Listed here are 17 crystals that contain nitrogen together with their band gaps, which were obtained from MS2 calculations in GPAW. All crystal structures were relaxed beforehand with PBEsol. Unlike the other columns, the mean atomic mass comes from the formula alone, not from the calculations.

```
crystal               mean atomic mass (u)  band gap (eV)
TiMoN2 (P-6m2)                       42.96          0.000
HfTiN2 (P-6m2)                       63.59          0.000
NbN (WC type)                        53.46          0.000
TaVN2 (P-6m2)                        64.98          0.000
TiNbN2 (P-6m2)                       42.20          0.000
Ti2N (CdI2 type)                     36.58          0.000
Zr2HfTiN4 (I4/mmm)                   58.10          0.000
TaNbN2 (Imm2)                        75.47          0.526
Y4ScInN6 (P-6m2)                     49.95          1.097
Sc2AlInN4 (P4/mmm)                   35.97          1.233
Ge3N4 (Fd-3m)                        39.13          2.448
Hf3Si3N8 (P-6)                       52.27          2.545
LiMgN (half-Heusler)                 15.08          2.682
ZnSiN2 (Pna2_1)                      30.37          3.521
Si3Ge3N8 (P-6)                       29.59          3.596
MgSiN2 (I-42d)                       20.10          3.792
Si3N4 (Fd-3m)                        20.04          3.819
```

In most cases, a larger band gap goes together with a lower mean atomic mass. An exception is Hf3Si3N8: its band gap (2.545 eV) is larger than that of Ti2N (0.000 eV), yet its mean atomic mass, 52.27 u, is higher than that of Ti2N (36.58 u).

Likewise, TaNbN2 shows the larger band gap when compared with TiMoN2 (0.526 eV and 0.000 eV, respectively), but its mean atomic mass is higher (75.47 u against 42.96 u). Splitting the table into the 5 crystals that contain silicon and the rest gives mean values of band gap of 3.455 eV and 0.665 eV, respectively.

It should be kept in mind that such calculations do not tell whether every one of these crystals can be made. Several exist only on paper.